Listed here are 13 crystals with the cubic perovskite structure together with their density and volume per atom. The values come from PBEsol calculations run in GPAW.

| crystal | density (g/cm³) | volume per atom (Å³) |
|---|---|---|
| CsPbI3 | 4.93 | 48.526 |
| TaCdO3 | 8.94 | 12.681 |
| RbPbBr3 | 4.41 | 40.056 |
| RbHgH3 | 6.84 | 14.030 |
| SrTaO3 | 8.07 | 13.029 |
| PbBiO3 | 9.64 | 15.995 |
| KPbBr3 | 4.01 | 40.220 |
| RuBiO3 | 9.86 | 12.064 |
| LaYO3 | 5.92 | 15.485 |
| CsHfF3 | 7.19 | 17.009 |
| CsSnBr3 | 4.23 | 38.611 |
| CsPbBr3 | 4.78 | 40.303 |
| BaIrO3 | 9.75 | 12.863 |

Of all entries, RuBiO3 shows the smallest volume per atom, 12.064 Å³, while CsPbI3 shows the largest, 48.526 Å³. Crystals with a higher density tend to have a smaller volume per atom.

For CsPbI3 and CsSnBr3, the relation is reversed. The density of CsPbI3 is higher (4.93 g/cm³ against 4.23 g/cm³), but its volume per atom is larger (48.526 Å³ against 38.611 Å³). CsPbI3 is the denser of the two even though its volume per atom is larger. The reason is that its atoms are heavier on average, at 144.2 u against 98.3 u for CsSnBr3, and density is mean atomic mass over volume per atom.